Below are the maximum atomic spin moment and volume per atom of 17 crystals of three elements. The calculations used PBE as implemented in VASP.

| crystal | max. spin moment of an atom (μB) | volume per atom (Å³) |
|---|---|---|
| K2MnF4 (I4/mmm) | 4.51 | 17.1 |
| MnNi2Pd (I4/mmm) | 3.55 | 12.7 |
| Cr2Tl12Mo (Cm) | 3.30 | 26.9 |
| MnGa4Cd (I4/mcm) | 2.78 | 18.5 |
| Sc11Mn3Os (Fm-3m) | 2.66 | 20.5 |
| FeCoB (Amm2) | 2.17 | 8.8 |
| Ti5Mn2Co21 (P-3m1) | 1.81 | 11.3 |
| SrFe3Sn6 (Cmcm) | 1.70 | 22.1 |
| FeNiB2 (I-4m2) | 1.16 | 8.0 |
| TiFe3B4 (Cmcm) | 0.54 | 8.6 |
| LaNi4Pt (Cmmm) | 0.37 | 15.2 |
| ZrCr6Ga6 (Immm) | 0.03 | 14.4 |
| Zr2V3Au3 (P6_3/mcm) | 0.00 | 18.5 |
| Ta2Co3P (P6_3/mmc) | 0.00 | 12.5 |
| V6Co16Ge7 (Fm-3m) | 0.00 | 12.1 |
| Sr2Al9Ni3 (Cmcm) | 0.00 | 17.0 |
| ScNi2Si3 (I4/mmm) | 0.00 | 14.3 |

The volume per atom does not follow the maximum atomic spin moment in any clear way here.